# Table of transverse speed of sound and elastic constant C33 for crystals that contain oxygen

This table holds calculated values for 20 crystals that contain oxygen. It gives their transverse speed of sound and elastic constant C33. PBEsol in the unnamed plane-wave code was used.

| crystal | structure | transverse speed of sound (km/s) | C33 (GPa) |
|---|---|---|---|
| Th2PIO2 | P4mm | 2.232 | 49.70 |
| ZnAu2O4 | I4_1/amd | 1.731 | 51.64 |
| Th2SbIO2 | P4mm | 2.384 | 88.08 |
| WPbO4 | I4_1/a | 1.732 | 95.33 |
| BaSc2B2O7 | R32 | 2.370 | 100.26 |
| Mg4Bi2O | I4/mmm | 2.031 | 102.32 |
| Mg2Pd3O8 | P6_3mc | 3.038 | 138.40 |
| CaPbO3 | R-3 | 2.595 | 141.31 |
| Y3AlO6 | R3 | 3.685 | 179.23 |
| Li7TaO6 | R3 | 3.781 | 182.73 |
| SrCaO2 | P4/mmm | 3.941 | 203.13 |
| Mg2ZnCdO4 | P4/mmm | 3.737 | 250.80 |
| ScAlO3 | R3c | 5.026 | 254.41 |
| MgSnO3 | R32 | 3.771 | 259.84 |
| ZrGe2O6 | P-31m | 4.486 | 307.82 |
| Ti2O3 | R-3c | 4.374 | 333.28 |
| Ti6NO | P-31c | 4.359 | 334.33 |
| NaLaZr2O6 | P4/mmm | 3.813 | 340.01 |
| RbKNb2O6 | P4/mmm | 4.803 | 407.21 |
| BaNaTa2O6 | P4/mmm | 3.715 | 418.30 |

Crystals with a higher transverse speed of sound mostly have a higher elastic constant C33. ScAlO3 is an exception. Its transverse speed of sound is higher than that of BaNaTa2O6 (5.026 km/s against 3.715 km/s). But its elastic constant C33 is lower: 254.41 GPa against 418.30 GPa. The elastic constant C33 ranges from 49.70 GPa for Th2PIO2 to 418.30 GPa for BaNaTa2O6.